Band gaps of crystals of space group R-3m

This table gives calculated values of band gaps for 9 crystals of space group R-3m. The calculations were done with PBE+D3 in Quantum ESPRESSO 7.5. Note for beginners: the structures were not relaxed with the same method. That step was done beforehand with PBE+D3(BJ). The mean atomic mass in the table is not a result of the calculations. It follows directly from the chemical formula.

| crystal | band gap (eV) | mean atomic mass (u) |
|---|---|---|
| Sb2Te3 | 0.00 | 125.3 |
| Ga2Te2Se | 0.00 | 94.7 |
| Bi4Se3 | 0.00 | 153.3 |
| Sb2S3 | 0.21 | 67.9 |
| InAuCl4 | 0.98 | 75.6 |
| GaS | 1.42 | 50.9 |
| CdI2 | 2.25 | 122.1 |
| CdCl2 | 3.44 | 61.1 |
| ZnCl2 | 4.21 | 45.4 |

There is a tendency here: the larger the band gap, the lower the mean atomic mass. It does not hold for every pair. Compare CdI2 with Sb2S3. Although CdI2 has the larger band gap of the two (2.25 eV and 0.21 eV), its mean atomic mass of 122.1 u is higher than the 67.9 u of Sb2S3. Splitting the table in two is useful here: the 3 crystals that contain chlorine average 2.88 eV in band gap, and the others average 0.65 eV.